Table of volume per atom, shear modulus and formation energy: crystals that contain copper

For 16 crystals that contain copper, MACE 0.3.16 calculations at the MACE-MPA-0 level give the volume per atom, shear modulus and formation energy shown below. The mean atomic mass is derived from the formula alone.

| crystal | mean atomic mass (u) | volume per atom (Å³) | shear modulus (GPa) | formation energy (eV/atom) |
|---|---|---|---|---|
| ZrNi4Cu (F-43m) | 64.92 | 12.87 | 81.9 | -0.342 |
| CoCuSi2 (Pmc2_1) | 44.66 | 12.30 | 56.8 | -0.243 |
| CoCu9Pt2 (P4/mmm) | 85.08 | 12.60 | 56.5 | -0.038 |
| CoCu4 (C2/m) | 62.62 | 11.78 | 55.4 | 0.101 |
| ScAlCu2O4 (P-6m2) | 32.88 | 11.71 | 49.9 | -2.291 |
| Al2CoCu2 (Imm2) | 48.00 | 12.67 | 44.5 | -0.140 |
| TiCoCu2 (Pmmm) | 58.47 | 12.76 | 35.3 | 0.001 |
| BeCu3O4 (Cm) | 32.96 | 10.18 | 35.0 | -1.069 |
| Al8Cu2AgPt (C222) | 53.82 | 16.00 | 32.9 | -0.250 |
| Ba4ZnCu2HgO8 (I4/mmm) | 66.90 | 18.49 | 24.3 | -1.813 |
| Li4Cu4As3P (Amm2) | 44.81 | 15.41 | 22.6 | -0.382 |
| Al5Cu (C2/m) | 33.08 | 15.56 | 21.7 | -0.014 |
| KTiCuN2 (P-4m2) | 35.70 | 16.20 | 20.7 | -0.587 |
| Y6FeCu3 (P-6) | 77.99 | 23.76 | 18.9 | -0.058 |
| Na12CuAgAu2O8 (Amm2) | 40.38 | 18.27 | 15.6 | -1.180 |
| ZnCuTeS (R3m) | 72.15 | 23.10 | 14.9 | -0.380 |

Of all entries, ZrNi4Cu has the highest shear modulus (81.9 GPa) and ZnCuTeS the lowest (14.9 GPa). The volume per atom is mostly smaller where the shear modulus is higher. ZrNi4Cu and BeCu3O4 break the pattern. The shear modulus of ZrNi4Cu is higher (81.9 GPa against 35.0 GPa), but its volume per atom is larger (12.87 Å³ against 10.18 Å³). The 5 entries that contain cobalt average 49.7 GPa in shear modulus, against 30.8 GPa for all other entries.